Maximum shift of a host atom, gap between filled and empty levels and outward shift of the neighbours for a set of tellurium vacancies in crystals that contain sulfur

Given: the maximum shift of a host atom, gap between filled and empty levels and outward shift of the neighbours of 8 tellurium vacancies in crystals that contain sulfur, as calculated with r2SCAN+D3(BJ) in VASP.

| crystal | crystal structure | defect | max. shift of a host atom (Å) | gap between filled and empty levels (eV) | mean outward shift of neighbours (Å) |
|---|---|---|---|---|---|
| Mo4Te3SeS4 | Pm | Te vacancy (site 3 of 3), cell of 23 atoms | 0.1 | 0.2 | -0.1 |
| Mo2TeSeS2 | P3m1 | Te vacancy, cell of 23 atoms | 0.1 | 0.0 | -0.1 |
| Mo4Te2Se3S3 | Pm | Te vacancy (site 1 of 2), cell of 23 atoms | 0.1 | 0.3 | -0.1 |
| W2TeSeS2 | P3m1 | Te vacancy, cell of 23 atoms | 0.1 | 0.3 | -0.1 |
| W2TeSe2S | P3m1 | Te vacancy, cell of 23 atoms | 0.2 | 0.7 | -0.1 |
| Ga4TeSe2S | P3m1 | Te vacancy, cell of 31 atoms | 0.3 | 0.5 | -0.3 |
| Ga8Te2Se3S3 | P1 | Te vacancy (site 2 of 2), cell of 31 atoms | 0.4 | 0.5 | -0.3 |
| Bi3SbTe4S2 | R3m | Te vacancy (next to 6 Bi), cell of 29 atoms | 0.4 | 0.5 | -0.1 |

Crystals with a larger gap between filled and empty levels mostly have a larger maximum shift of a host atom. The tendency does not hold for the Te vacancy in W2TeSe2S against the Te vacancy in Ga8Te2Se3S3. With a gap between filled and empty levels of 0.7 eV against 0.5 eV, the Te vacancy in W2TeSe2S still has a maximum shift of a host atom of 0.2 Å, which is smaller than the 0.4 Å of the Te vacancy in Ga8Te2Se3S3.